Calculated formation energy, band gap and mean nearest-neighbour distance for crystals that contain antimony

Computed values of the formation energy, band gap and mean nearest-neighbour distance are given for 13 crystals that contain antimony. We used PBEsol+D3 within SIESTA 5.4.2. Unlike the other columns, the mean atomic mass comes from the formula.

```
crystal      structure  formation energy (eV/atom)  mean atomic mass (u)  band gap (eV)  mean nearest-neighbour distance (Å)
BSbO4           P6_422                       −1.39                  32.8          1.911                                1.547
KSbO3              R-3                       −1.65                  41.8          2.549                                2.143
Al6SbAs3N2        P3m1                       −0.39                  44.7          0.000                                2.196
Ga4SbAsP2          R3m                       −0.26                  67.2          0.000                                2.406
AlGa3Sb2P2        Amm2                       −0.21                  67.7          0.272                                2.461
Cs2AgSbCl6       Fm-3m                       −1.70                  70.8          1.099                                2.831
Ga2In2SbP3        Amm2                       −0.18                  73.0          0.000                                2.466
AlIn4SbP4          I-4                       −0.23                  73.2          0.913                                2.489
AlIn4SbAs3P         P1                       −0.22                  86.4          0.314                                2.529
In4SbAsP2          R3m                       −0.12                  89.7          0.000                                2.591
AlGa3Sb4         P-4m2                       −0.11                  90.4          0.376                                2.651
AlGaIn2Sb4        Pmm2                       −0.08                 101.7          0.179                                2.705
Sb4Te3Se3         C2/m                       −0.19                 110.7          0.000                                2.895
```

AlGaIn2Sb4 has the highest formation energy in the table, at −0.08 eV/atom. Cs2AgSbCl6 has the lowest, at −1.70 eV/atom. A higher mean atomic mass usually goes with a higher formation energy in this set. An exception appears for Cs2AgSbCl6 and Al6SbAs3N2. Their mean atomic masses are 70.8 u and 44.7 u, so the mean atomic mass of Cs2AgSbCl6 is higher. Their formation energies are −1.70 eV/atom and −0.39 eV/atom, so the formation energy of Cs2AgSbCl6 is lower. AlIn4SbP4 and AlGa3Sb2P2 form one more exception. The higher mean atomic mass belongs to AlIn4SbP4 (73.2 u, compared with 67.7 u for AlGa3Sb2P2). The formation energy of AlIn4SbP4, at −0.23 eV/atom, is lower than the −0.21 eV/atom found for AlGa3Sb2P2. Band gaps calculated with PBEsol+D3 are usually smaller than measured ones.